Calculated Fermi velocities of crystals that contain tin

The values in the table were not taken from experiment but calculated with PW91 in GPAW: they gave the Fermi velocities of 6 crystals that contain tin. The structures used here had first been relaxed with a different method, PBEsol. The mean atomic mass needed no calculation of the kind described above, since it followed from the formula alone.

| crystal | mean Fermi velocity (×10⁵ m/s) | mean atomic mass (u) |
|---|---|---|
| PtSn (NiAs type) | 9.64 | 156.9 |
| CoCu2Sn (P4mm) | 4.06 | 76.2 |
| ZnNiSn2 (P-3m1) | 8.87 | 90.4 |
| MnNi2Sn (Heusler) | 4.46 | 72.8 |
| SnPbPF (Amm2) | 5.25 | 94.0 |
| YSn3 (Cu3Au type) | 7.25 | 111.3 |

When the crystals were compared by mean atomic mass and by Fermi velocity, a higher mean atomic mass was mostly matched by a higher Fermi velocity. One exception was CoCu2Sn. Its mean atomic mass of 76.2 u was higher than the 72.8 u of MnNi2Sn, but its Fermi velocity of 4.06 ×10⁵ m/s was lower than the 4.46 ×10⁵ m/s of MnNi2Sn. The Fermi velocity was highest for PtSn and lowest for CoCu2Sn, with values of 9.64 ×10⁵ m/s and 4.06 ×10⁵ m/s.